### Overview of minimum direct gap, bulk modulus, elastic constant C11 and elastic constant C44 in crystals that contain fluorine

This table collects calculated minimum direct gap, bulk modulus, elastic constant C11 and elastic constant C44 for 17 crystals that contain fluorine, obtained with PBE in the unnamed plane-wave code.

```
crystal	minimum direct gap (eV)	bulk modulus (GPa)	C11 (GPa)	C44 (GPa)
RbGaF4 (I-4m2)	5.39	15.1	29.29	5
RbTlSnF6 (P3m1)	5.00	18.9	35.89	4
CsF (rock salt)	5.57	20.8	37.39	8
KTlSnF6 (P3m1)	4.80	22.4	40.02	3
RbF (rock salt)	5.55	24.7	48.79	11
KF (rock salt)	5.96	29.0	58.78	14
ZnPtF6 (R-3)	1.99	32.9	54.56	36
Pb2BrClF2 (P4mm)	3.02	33.2	70.65	13
AgHF2 (R-3m)	1.70	36.8	41.21	4
CaClF (P4/nmm)	5.68	46.4	95.66	28
Na4LiF5 (I4/mmm)	6.12	46.8	85.72	29
SrClF (P4/nmm)	5.95	47.0	81.66	24
Li2TiF6 (P4_2/mnm)	4.52	47.5	81.01	24
Li2SnF6 (P-31m)	5.11	54.7	91.25	38
SrCa2F6 (I4/mmm)	7.07	72.6	114.97	26
Ca3PbF8 (P4/mmm)	4.73	73.8	110.41	25
ZrZnF6 (Fm-3m)	6.41	78.8	161.59	17
```

The elastic constant C44 ranges from 3 GPa for KTlSnF6 to 38 GPa for Li2SnF6. Most crystals with a higher elastic constant C11 also show a higher elastic constant C44, although the pattern is not strict. Compare ZrZnF6 and ZnPtF6: the elastic constant C11 is 161.59 GPa for ZrZnF6 and 54.56 GPa for ZnPtF6, yet the elastic constant C44 of ZrZnF6, 17 GPa, is lower than that of ZnPtF6, 36 GPa. Some of these crystals exist only on paper, and calculations of this kind do not establish whether all of them can be made.